For 8 crystals of space group R3m that contain phosphorus, the table reports the elastic constant C12, Young's modulus, elastic constant C13 and lattice parameter a. All entries come from MACE-MPA-0+D3(BJ) calculations that we run in MACE.

| crystal | C12 (GPa) | Young's modulus (GPa) | C13 (GPa) | a (Å) |
|---|---|---|---|---|
| AgBiPI | 32.3 | 24.57 | 34.6 | 4.03 |
| In5As3P2 | 47.9 | 61.85 | 40.2 | 4.27 |
| Al4GaSb4P | 45.6 | 70.11 | 39.8 | 4.23 |
| CuSiPS | 72.7 | 74.20 | 73.7 | 3.65 |
| Ga5SbAs2P2 | 46.1 | 89.74 | 44.3 | 3.99 |
| Al2GaIn4P7 | 58.1 | 91.74 | 49.2 | 4.04 |
| Al2AsP | 69.6 | 101.06 | 61.3 | 3.92 |
| Al6GaP7 | 70.7 | 112.79 | 57.6 | 3.85 |

- The elastic constant C13 and the lattice parameter a run in opposite directions: where the elastic constant C13 is higher, the lattice parameter a is usually smaller.
- The trend does not hold for In5As3P2 and AgBiPI. Although the elastic constant C13 of In5As3P2 is higher (40.2 GPa against 34.6 GPa), its lattice parameter a is larger (4.27 Å against 4.03 Å).
- In5As3P2 has the largest lattice parameter a in the table (4.27 Å), and CuSiPS has the smallest lattice parameter a (3.65 Å).